The following table gives calculated work function and density of states near the Fermi level for 17 films that contain tin. The calculations used LDA and were carried out in GPAW 26.7.0. The structures used here were first relaxed with PBE. The tabulated values were then calculated on those fixed structures.

| crystal | crystal structure | film | work function (eV) | DOS within 0.2 eV of the Fermi level (states/eV per atom) |
|---|---|---|---|---|
| Ni2AuSn(110) | Heusler | 8.8 Å | 5.072 | 0.657 |
| CdSnSb2(11-20) | R3m | 7.1 Å | 4.835 | 0.562 |
| Si3GeSn2C4(11-20) | P3m1 | 5.2 Å | 4.826 | 0.275 |
| PtSn4(001) | Ccce | 9.8 Å | 4.545 | 0.545 |
| Ge2SnSb3(100) | – | 9 Å, Ge at the surface | 4.544 | 0.525 |
| GeSn(11-20) | NiAs type | 6.2 Å | 4.527 | 0.651 |
| AuPdSn2(11-20) | P-3m1 | 4.2 Å | 4.516 | 0.409 |
| SnSb(100) | – | 9 Å, Sn at the surface | 4.481 | 0.440 |
| InAuSn(110) | C2/m | 10.7 Å | 4.445 | 0.470 |
| Cu3AuSn4(010) | C2/m | 10.7 Å | 4.417 | 0.400 |
| AlNi2Sn(001) | – | 10 Å, Sn at the surface | 4.409 | 0.548 |
| In4Sn(010) | C2/m | 7.1 Å | 4.227 | 0.596 |
| AlGaSn(001) | – | 9 Å, Sn at the surface | 4.182 | 0.508 |
| MgSnS2(110) | P4/mmm | 11.2 Å | 3.862 | 0.021 |
| Li5Sn2(0001) | R-3m | 13.2 Å | 3.416 | 0.508 |
| Na2LiSn(10-10) | P6_3/mmc | 13.0 Å | 3.151 | 0.549 |
| Ca2ZnSn(010) | Amm2 | 6.5 Å | 3.126 | 0.513 |

Comparing the work function column with the density of states near the Fermi level column, we find no clear pattern between the two. Although the work function of CdSnSb2(11-20) (4.835 eV) almost matches that of Si3GeSn2C4(11-20) (4.826 eV), the density of states near the Fermi level does not: 0.562 states/eV per atom against 0.275 states/eV per atom.